### Formation energy, band gap and volume per atom computed for crystals that contain aluminium

This table contains calculated values of the formation energy, band gap and volume per atom for 9 crystals that contain aluminium. The calculations were made with r2SCAN+rVV10 in VASP.

| crystal | structure | formation energy (eV/atom) | band gap (eV) | volume per atom (Å³) |
|---|---|---|---|---|
| AlIn2SbAs2 | Imm2 | -0.3234 | 0.43 | 28.4 |
| Y3Al3NiPd2 | P-6 | -0.7978 | 0.00 | 19.2 |
| Al2Cu | P4/mmm | -0.0290 | 0.00 | 15.8 |
| HfAlIrRu | F-43m | -1.0707 | 0.19 | 15.1 |
| Al2PN | R3m | -0.8462 | 0.00 | 14.9 |
| TaAlRu2 | P4/mmm | -0.7398 | 0.00 | 14.5 |
| Al3GaIr4 | Im-3m | -0.9004 | 0.00 | 13.5 |
| Al5GaN6 | P31m | -1.5703 | 4.43 | 10.5 |
| AlB2N3 | C2/m | -1.1169 | 3.42 | 10.3 |

Among the crystals listed, the volume per atom is largest for AlIn2SbAs2 at 28.4 Å³ and smallest for AlB2N3 at 10.3 Å³. Crystals with a larger volume per atom tend to have a higher formation energy as well. This does not hold for HfAlIrRu and TaAlRu2. The volume per atom of HfAlIrRu is larger, 15.1 Å³ against 14.5 Å³, while its formation energy is lower, -1.0707 eV/atom against -0.7398 eV/atom. Crystals that contain nitrogen, 3 in number, have a mean volume per atom of 11.9 Å³. For the others the mean is 17.8 Å³.